We calculate the ionisation energy and band gap of 15 films that contain gallium with PBEsol, using Quantum ESPRESSO, and collect the results in the table below.

| crystal | crystal structure | film | ionisation energy (eV) | band gap (eV) |
|---|---|---|---|---|
| VGaC2(11-20) | P6_3mc | 4.9 Å | 4.538 | 0.35 |
| GaIn2Sb3(11-20) | P3m1 | 4.5 Å | 4.848 | 1.02 |
| Ga3In3SbAs5(100) | – | 12 Å, Sb at the surface | 4.881 | 0.91 |
| Ga5InAs6(10-10) | P31m | 18.2 Å | 4.896 | 0.77 |
| GaIn4As5(11-20) | R3m | 6.4 Å | 4.942 | 0.35 |
| Ga5As3P2(010) | Cm | 7.9 Å | 5.111 | 0.98 |
| Ga2In3As2P3(11-20) | R3m | 6.1 Å | 5.177 | 0.44 |
| Ga4SbAs3(010) | Cm | 6.1 Å | 5.186 | 0.65 |
| Al3Ga2As5(11-20) | R3m | 4.0 Å | 5.473 | 1.69 |
| GaAlN2(11-20) | – | 8 Å, Al at the surface | 5.754 | 2.15 |
| Al5GaO9(0001) | – | 13 Å, Ga at the surface | 6.333 | 4.02 |
| ScGaO3(100) | C2/m | 12.5 Å | 6.524 | 3.56 |
| Ga2O3(0001) | R-3c | 9.0 Å | 6.931 | 2.90 |
| GaIn3O6(0001) | – | 10 Å, Ga at the surface | 7.095 | 1.74 |
| NbGaO4(010) | Cmmm | 10.0 Å | 7.261 | 1.68 |

The table places NbGaO4(010) at one end of the ionisation energy range, with 7.261 eV, and VGaC2(11-20) at the other, with 4.538 eV. Crystals with a higher ionisation energy mostly have a larger band gap as well. One departure is seen for Ga2In3As2P3(11-20), whose ionisation energy of 5.177 eV is higher than the 4.848 eV of GaIn2Sb3(11-20), while its band gap of 0.44 eV is smaller than the 1.02 eV of GaIn2Sb3(11-20). A further case is NbGaO4(010), which has a higher ionisation energy than Al5GaO9(0001) (7.261 eV and 6.333 eV) but a band gap that is smaller than the one for Al5GaO9(0001) (1.68 eV versus 4.02 eV).